Table of mean nearest-neighbour distance and work function: films that contain germanium

The table gives mean nearest-neighbour distance and work function for 15 films that contain germanium, calculated with PBEsol in GPAW 26.7.0.

| crystal | crystal structure | film | mean nearest-neighbour distance (Å) | work function (eV) |
|---|---|---|---|---|
| Co2NiGe(110) | Heusler | 5.9 Å | 2.386 | 4.9 |
| MoSiGe(100) | Pnma | 12.4 Å | 2.521 | 5.0 |
| MoGe2(001) | Pnma | 4.3 Å | 2.522 | 4.1 |
| NbWSi3Ge(010) | Amm2 | 9.2 Å | 2.588 | 4.3 |
| NbWSi2Ge2(010) | Cm | 6.6 Å | 2.564 | 4.6 |
| MnAlGe(100) | P4/nmm | 5.8 Å | 2.487 | 4.6 |
| TiTaRu2Ge2(001) | – | 12 Å, Ta at the surface | 2.601 | 3.7 |
| SiGeC(11-20) | P3m1 | 8.2 Å | 1.967 | 4.6 |
| TiSiGe(001) | P2/c | 4.3 Å | 2.510 | 4.0 |
| Ge2Sn3Pb(010) | Imm2 | 20.1 Å | 2.706 | 4.4 |
| NiGe(100) | Pnma | 5.3 Å | 2.328 | 4.5 |
| PdGe(010) | Pnma | 3.5 Å | 2.505 | 4.8 |
| WMoSi3Ge(010) | Amm2 | 6.8 Å | 2.542 | 4.4 |
| Ca2GeSn(010) | – | 9 Å, Ca at the surface | 2.874 | 3.5 |
| BaGe2Sn(0001) | – | 8 Å, Ge at the surface | 2.913 | 3.2 |

Of all entries, BaGe2Sn(0001) has the largest mean nearest-neighbour distance (2.913 Å) and SiGeC(11-20) the smallest (1.967 Å). Broadly, work function falls as mean nearest-neighbour distance rises. An exception is MoSiGe(100). Its mean nearest-neighbour distance, 2.521 Å, is larger than that of NiGe(100), 2.328 Å, but its work function, 5.0 eV, is larger than the 4.5 eV of NiGe(100).